Computed band gap, electron affinity and ionisation energy for films that contain nitrogen

Here are 11 films that contain nitrogen, each with its band gap, electron affinity and ionisation energy. The numbers come from calculations with HSE03, run in VASP. A separate method, r2SCAN, was used to relax the structures first.

```
crystal         crystal structure    film  band gap (eV)  electron affinity (eV)  ionisation energy (eV)
AlGa2B3N6(010)                 Cm   4.3 Å            1.7                   3.868                     5.5
SiGeSnN4(010)              P2_1/m   7.9 Å            0.9                   5.308                     6.2
Sc5InN6(100)                 C2/m  14.3 Å            1.0                   2.777                     3.8
YScN2(010)                   C2/m  14.9 Å            0.8                   2.495                     3.3
Ga3AsN2(010)               Cmc2_1   8.9 Å            1.9                   3.678                     5.6
AlGaPN(11-20)                P3m1   3.5 Å            3.2                   2.847                     6.1
Sc3AlN4(010)                 C2/m   7.7 Å            1.5                   2.393                     3.8
HfGeN2O(010)                   Cc  12.3 Å            2.7                   2.702                     5.4
ScGaN2(11-20)                P3m1   5.0 Å            2.3                   2.567                     4.9
Sc4AlN5(010)                 Immm   8.9 Å            1.2                   2.843                     4.1
Sc3InN4(100)               I4/mmm   6.8 Å            2.1                   2.299                     4.4
```

At the top of the electron affinity scale sits SiGeSnN4(010), with 5.308 eV. At the bottom sits Sc3InN4(100), with 2.299 eV. Look down the table, and a pattern appears. A higher ionisation energy generally goes with a larger electron affinity. Compare Sc3InN4(100) with Sc5InN6(100). The ionisation energy is 4.4 eV for Sc3InN4(100) and 3.8 eV for Sc5InN6(100). The electron affinity is 2.299 eV for Sc3InN4(100) and 2.777 eV for Sc5InN6(100). So Sc3InN4(100) has the higher ionisation energy but the smaller electron affinity. On average, the electron affinity is 2.562 eV for the 6 crystals that contain scandium. For the rest, it is 3.681 eV.